# Crystals that contain barium: formation energy and volume per atom

For 7 crystals that contain barium, the formation energy and volume per atom were calculated with r2SCAN in the unnamed plane-wave code, and the results are collected below.

| crystal | structure | formation energy (eV/atom) | volume per atom (Å³) |
|---|---|---|---|
| KBaTa2O6 | Fm-3m | −3.069 | 13.2 |
| BaSrZrSnO6 | F-43m | −3.036 | 14.1 |
| Ba6AlGaO10 | I-42m | −2.668 | 17.1 |
| Ba6NO3F2 | C2/m | −2.524 | 21.7 |
| BaSe3 | P-42_1m | −1.241 | 29.0 |
| Ba4MgCdSn2 | R-3m | −0.543 | 38.5 |
| Ba3Ni | Cmmm | 0.079 | 49.3 |

Sorted by formation energy, the crystals stand in exactly the same order as sorted by volume per atom, without any exception. Among these crystals, KBaTa2O6 has the lowest formation energy, −3.069 eV/atom, and Ba3Ni the highest, 0.079 eV/atom.